### Computed lattice parameter c, band gap, lattice parameter b and volume per atom in crystals of space group C222

Using the unnamed code with r2SCAN+D3(BJ), I calculated the lattice parameter c, band gap, lattice parameter b and volume per atom of 7 crystals of space group C222, as listed below.

```
crystal     c (Å)  band gap (eV)    b (Å)  volume per atom (Å³)
Si2GeO6    5.6435           5.45   8.9888                 14.40
ZrHf2TiO8  5.5733           3.44  10.3373                 13.36
ZrTiGe2O8  5.3125           3.20   9.8753                 11.60
AuSn2Bi2   6.6814           0.00  12.4935                 27.38
W2MoSi6    6.5696           0.00   7.8987                 13.14
AuSn2Sb2   6.6028           0.00  12.2999                 25.83
In2AuSn2   6.3649           0.00  11.7868                 24.53
```

Crystals with a larger lattice parameter b mostly had a larger volume per atom as well. This did not hold for ZrHf2TiO8 compared with Si2GeO6. With a larger lattice parameter b of 10.3373 Å against 8.9888 Å, ZrHf2TiO8 still had a smaller volume per atom, 13.36 Å³ against 14.40 Å³.